# Table of band gaps for crystals of space group I-42m

Listed are 6 crystals of space group I-42m with their band gaps, as calculated with PBE in CP2K. Before these calculations, the structures were relaxed with LDA. Unlike the other quantities, the mean atomic mass is taken from the formula rather than calculated.

```
crystal    mean atomic mass (u)  band gap (eV)
Zn2SiO4                   31.83          2.876
Hf3TiO8                   59.28          3.463
Co2SiO4                   29.99          0.302
NaAg2PS4                  49.74          1.692
LaLuAl2O6                 46.38          3.826
Mn2SiO4                   28.85          1.075
```

Among these crystals the band gap is largest for LaLuAl2O6 (3.826 eV) and smallest for Co2SiO4 (0.302 eV). Mean atomic mass and band gap tend to rise together, a higher mean atomic mass mostly going with a larger band gap. Hf3TiO8 departs from this: its mean atomic mass is higher than that of LaLuAl2O6 (59.28 u against 46.38 u), yet its band gap is smaller (3.463 eV against 3.826 eV). The mean band gap is 1.418 eV for the 3 crystals that contain silicon and 2.994 eV for the remainder.